Below are 10 crystals of space group P6_3/mcm with their lattice parameter c and density, as calculated using VASP with rev-vdW-DF2.

```
crystal,c (Å),density (g/cm³)
FeI3,6.2324,5.8
CoBr3,5.9106,4.9
Ga2InN3,7.1932,4.8
B2SbN3,6.1728,4.7
HfCl3,5.9469,4.6
InB2N3,7.0456,4.1
CoCl3,5.6066,3.2
FeCl3,5.5414,3.2
AlB2N3,6.9036,2.3
ScB2N3,7.7708,2.3
```

There is no evident trend linking density to lattice parameter c in the data below. For the 4 entries that contain boron, the mean density comes to 3.3 g/cm³. For the rest it is 4.4 g/cm³.